Maximum zone-centre phonon frequency without LO shift and Debye temperature across crystals of space group P3m1

The table below lists maximum zone-centre phonon frequency without LO shift and Debye temperature for 12 crystals of space group P3m1. All values are calculated, using MACE-MPA-0 in MACE 0.3.16.

```json
[
  {"crystal": "Cd2TeSe", "max. phonon at Γ, no LO shift (cm⁻¹)": 153, "elastic Debye temperature (K)": 159.41},
  {"crystal": "Mn3CdSe4", "max. phonon at Γ, no LO shift (cm⁻¹)": 201, "elastic Debye temperature (K)": 191.98},
  {"crystal": "ZnInNiBi", "max. phonon at Γ, no LO shift (cm⁻¹)": 186, "elastic Debye temperature (K)": 203.10},
  {"crystal": "AlGaInAs3", "max. phonon at Γ, no LO shift (cm⁻¹)": 334, "elastic Debye temperature (K)": 267.29},
  {"crystal": "Zn6TeS5", "max. phonon at Γ, no LO shift (cm⁻¹)": 314, "elastic Debye temperature (K)": 292.41},
  {"crystal": "AlGa2SbN2", "max. phonon at Γ, no LO shift (cm⁻¹)": 582, "elastic Debye temperature (K)": 305.53},
  {"crystal": "Ge11C", "max. phonon at Γ, no LO shift (cm⁻¹)": 462, "elastic Debye temperature (K)": 315.03},
  {"crystal": "SiGe11", "max. phonon at Γ, no LO shift (cm⁻¹)": 345, "elastic Debye temperature (K)": 342.86},
  {"crystal": "NbMoSiC", "max. phonon at Γ, no LO shift (cm⁻¹)": 445, "elastic Debye temperature (K)": 429.91},
  {"crystal": "TaV2CN2", "max. phonon at Γ, no LO shift (cm⁻¹)": 485, "elastic Debye temperature (K)": 467.67},
  {"crystal": "Ti3Ta3Al2C4", "max. phonon at Γ, no LO shift (cm⁻¹)": 650, "elastic Debye temperature (K)": 545.29},
  {"crystal": "CrWMoN3", "max. phonon at Γ, no LO shift (cm⁻¹)": 556, "elastic Debye temperature (K)": 616.62}
]
```

If you sort by Debye temperature, the maximum zone-centre phonon frequency without LO shift mostly rises along with it. A higher Debye temperature tends to mean a higher maximum zone-centre phonon frequency without LO shift. AlGa2SbN2 and NbMoSiC are a counterexample. With 429.91 K against 305.53 K, NbMoSiC has the higher Debye temperature. But its maximum zone-centre phonon frequency without LO shift is lower: 445 cm⁻¹, against 582 cm⁻¹ for AlGa2SbN2. The 3 crystals that contain nitrogen have a mean Debye temperature of 463.27 K. The others average 305.25 K.